Calculated formation energy, band gap and mean nearest-neighbour distance of crystals that contain caesium

Quantum ESPRESSO 7.5 calculations at the PBE level were carried out for 15 crystals that contain caesium, and the resulting formation energy, band gap and mean nearest-neighbour distance are tabulated below. The mean atomic mass given in the table is derived from the formula, not from the calculations.

```
crystal              formation energy (eV/atom)  mean atomic mass (u)  band gap (eV)  mean nearest-neighbour distance (Å)
CsW3O9 (P6/mmm)                          -2.206                 63.72          0.000                                2.041
Cs2AgPdF6 (Fm-3m)                        -1.897                 59.41          0.000                                2.348
Cs2Cd3SeN2 (P6/mmm)                       0.134                 88.75          0.000                                2.644
Cs2Sn2Br3Cl3 (Amm2)                      -1.417                 84.93          1.095                                2.963
Cs2YTa2O8 (P4/mmm)                       -2.471                 64.97          0.000                                2.296
CsNaAu2 (P4/mmm)                         -0.243                137.46          0.000                                3.208
Cs3KCl4 (Pm-3m)                          -1.988                 72.45          4.691                                3.468
Cs4VInP4 (I222)                          -0.448                 82.13          0.226                                2.791
Cs3NbAl2Ge3 (P-62m)                       0.174                 84.83          0.000                                3.033
CsPbBr3 (Amm2)                           -1.416                115.96          1.937                                3.176
CsMgBr3 (P6_3/mmc)                       -1.762                 79.39          4.039                                2.939
Cs2NiAuF6 (Fm-3m)                        -1.886                 63.55          0.000                                2.249
CsTlBrCl (P4mm)                          -1.477                113.16          2.994                                3.219
CsLiNb2O6 (R3m)                          -2.382                 42.17          2.988                                1.986
CsCaLiF4 (P4/mmm)                        -3.040                 36.56          4.473                                2.379
```

Crystals with a larger mean nearest-neighbour distance tend to have a higher mean atomic mass as well. An exception is formed by Cs3KCl4 and Cs2Cd3SeN2: the mean nearest-neighbour distance of Cs3KCl4 (3.468 Å) is larger than that of Cs2Cd3SeN2 (2.644 Å), yet its mean atomic mass (72.45 u) is lower than that of Cs2Cd3SeN2 (88.75 u). Of all entries, the mean nearest-neighbour distance is largest for Cs3KCl4 (3.468 Å) and smallest for CsLiNb2O6 (1.986 Å).